The table below lists the net spin moment per atom and density of states near the Fermi level of 12 films with (001) faces, calculated with PBEsol in GPAW 26.7.0.

| crystal | crystal structure | film | net moment per atom (μB) | DOS within 0.2 eV of the Fermi level (states/eV per atom) |
|---|---|---|---|---|
| CoIr2(001) | C2/c | 10.8 Å | 0.3 | 1.3 |
| MnSi(001) | P2_13 | 6.7 Å | 0.8 | 0.6 |
| FeCo(001) | P2/c | 8.0 Å | 2.2 | 1.0 |
| CrFe2MoSi4(001) | – | 9 Å, Cr at the surface | 0.6 | 0.8 |
| Al4FeCo(001) | – | 13 Å, Fe at the surface | 0.3 | 0.7 |
| Ni2Pt(001) | P2/m | 6.3 Å | 0.6 | 1.7 |
| CrSb2(001) | Pnnm | 7.8 Å | 1.1 | 0.7 |
| MnS2(001) | Pa-3 | 8.2 Å | 0.5 | 0.5 |
| Fe3CoNi(001) | – | 13 Å, Co at the surface | 2.0 | 1.1 |
| FeMoSi2(001) | – | 9 Å, Mo at the surface | 0.3 | 0.9 |
| Co(001) | fcc | 10.4 Å | 1.7 | 1.1 |
| MnSe2(001) | – | 9 Å, Se at the surface | 0.7 | 0.6 |

The data do not indicate a systematic dependence of the density of states near the Fermi level on the net spin moment per atom. Averaged over the 5 crystals that contain cobalt, the net spin moment per atom is 1.3 μB. The remaining crystals average 0.7 μB.